Crystals that contain molybdenum: formation energy, volume per atom and density

Calculations with PBE, carried out in Quantum ESPRESSO, provide the formation energy, volume per atom and density of the 13 crystals that contain molybdenum listed in the table below. Whereas the other quantities were calculated, the mean atomic mass is fixed by the chemical formula.

```
crystal,formation energy (eV/atom),volume per atom (Å³),mean atomic mass (u),density (g/cm³)
W4Mo (I4/mmm),0.00,16.041,166.3,17.212
W3Mo (Cu3Au type),0.47,16.319,161.9,16.471
NiPtMo2 (P2/m),0.02,14.519,111.4,12.743
Pd3Mo2 (Cmcm),-0.04,15.225,102.2,11.150
AgMo (P4/nmm),0.42,17.114,101.9,9.888
NbMo (P4/nmm),-0.09,16.812,94.4,9.327
MoAs (NiAs type),-0.17,16.388,85.4,8.657
Ta2Nb2MoC5 (R-3m),-0.49,11.052,70.4,10.573
MoN (NiAs type),-0.42,10.040,55.0,9.094
VMoP2 (P3m1),-0.75,13.971,52.2,6.205
WMoO6 (P4mm),-2.03,14.450,47.0,5.398
Ti2Nb3MoN6 (Cm),-1.13,10.313,46.2,7.439
FeMoB2 (I4_1md),-0.38,9.361,43.4,7.691
```

As a general tendency, rather than a rule, the crystals with a larger volume per atom are also those with a higher mean atomic mass. The tendency does not hold for AgMo and W4Mo. The volume per atom is 17.114 Å³ for AgMo and 16.041 Å³ for W4Mo, but the mean atomic mass of AgMo, 101.9 u, is lower than the 166.3 u of W4Mo.

The largest volume per atom in the table belongs to AgMo, at 17.114 Å³, while the smallest is that of FeMoB2, at 9.361 Å³. In volume per atom, W3Mo and MoAs are almost equal, at 16.319 Å³ and 16.388 Å³. In mean atomic mass, by contrast, they differ distinctly, at 161.9 u and 85.4 u.